**Calculated volume per atom and density for crystals that contain selenium**

Listed are 12 crystals that contain selenium with their volume per atom and density, as calculated with LDA in GPAW. Mean atomic masses are taken from the formulas, not from the calculations.

| crystal | mean atomic mass (u) | volume per atom (Å³) | density (g/cm³) |
|---|---|---|---|
| SnPb3Te2Se2 (I4/mmm) | 144.18 | 29.360 | 8.15 |
| HgSe (rock salt) | 139.78 | 22.159 | 10.47 |
| W2Te3Se (P3m1) | 138.24 | 22.684 | 10.12 |
| Cs2YAsSe (P-6m2) | 101.72 | 39.410 | 4.29 |
| AgSe (rock salt) | 93.42 | 19.090 | 8.13 |
| Zr2Te2SeS (P3m1) | 91.45 | 25.188 | 6.03 |
| Na3BiSe4 (I-43m) | 74.23 | 24.301 | 5.07 |
| Mg3Zn2Cd3Se8 (Pm) | 73.29 | 24.878 | 4.89 |
| CsKMgSe2 (P-4m2) | 70.85 | 31.914 | 3.69 |
| MnSe (I-4m2) | 66.95 | 21.497 | 5.17 |
| Zn2SeS (Pmc2_1) | 60.45 | 19.899 | 5.04 |
| Na3PSe4 (I-43m) | 51.98 | 22.403 | 3.85 |

The density is highest for HgSe, at 10.47 g/cm³, and lowest for CsKMgSe2, at 3.69 g/cm³. Crystals with a higher density mostly have a higher mean atomic mass.

One exception is MnSe compared with Cs2YAsSe: its density is higher (5.17 g/cm³ against 4.29 g/cm³), but its mean atomic mass is lower (66.95 u against 101.72 u). Cs2YAsSe has heavier atoms than MnSe, yet its volume per atom of 39.410 Å³, against 21.497 Å³, outweighs this and makes it the less dense crystal.